Below you'll find formation energy and band gap of 16 crystals that contain zinc, as calculated with PBE in GPAW. Keep in mind that the mean atomic mass is simply worked out from the formula.

| crystal | formation energy (eV/atom) | band gap (eV) | mean atomic mass (u) |
|---|---|---|---|
| ZnBeSe2 (P3m1) | -0.7053 | 2.1 | 58.08 |
| Na3YZnSe4 (P-43m) | -0.9746 | 1.4 | 59.90 |
| Zn6Se5S (P3m1) | -0.7190 | 1.2 | 68.27 |
| MgZn2CdTe4 (Cm) | -0.5584 | 1.1 | 97.23 |
| MgZn2Sn3O6 (P3m1) | -1.3280 | 0.8 | 50.60 |
| Zn2Cd2TeSe3 (Fmm2) | -0.5978 | 0.6 | 90.01 |
| CaZn5 (F-43m) | -0.1083 | 0.0 | 61.16 |
| Zn3Ag (P-6m2) | -0.0292 | 0.0 | 76.00 |
| ZnHgTeSe (P3m1) | -0.3747 | 0.0 | 118.14 |
| Zn2SnS3 (I4/mmm) | -0.3913 | 0.0 | 57.61 |
| Zn2FeRu3Si2 (I4mm) | -0.2813 | 0.0 | 68.25 |
| ZnCuH4 (Cmmm) | 0.3135 | 0.0 | 22.16 |
| ZnBi (Pbca) | 0.0999 | 0.0 | 137.18 |
| Zn2Cd3SnO6 (P3m1) | -1.0690 | 0.0 | 56.89 |
| Zn3Te2S (P-3m1) | -0.2344 | 0.0 | 80.57 |
| VZn2Al (P4/mmm) | -0.1516 | 0.0 | 52.17 |

The highest formation energy in the table belongs to ZnCuH4 at 0.3135 eV/atom, and the lowest to MgZn2Sn3O6 at -1.3280 eV/atom. By and large, the formation energy is lower for crystals whose band gap is larger. An exception shows up with MgZn2CdTe4, whose band gap of 1.1 eV is larger than that of Zn2Cd3SnO6 (0.0 eV). Its formation energy, -0.5584 eV/atom, is nonetheless higher than the -1.0690 eV/atom of Zn2Cd3SnO6. One more exception concerns ZnBeSe2 and MgZn2Sn3O6. The band gap is 2.1 eV for ZnBeSe2 and 0.8 eV for MgZn2Sn3O6, so the band gap of ZnBeSe2 is larger. Even so, ZnBeSe2 ends up with a formation energy of -0.7053 eV/atom, which is higher than the -1.3280 eV/atom of MgZn2Sn3O6. Mean formation energy: -0.9294 eV/atom for the 3 crystals that contain tin, -0.3324 eV/atom for all the others.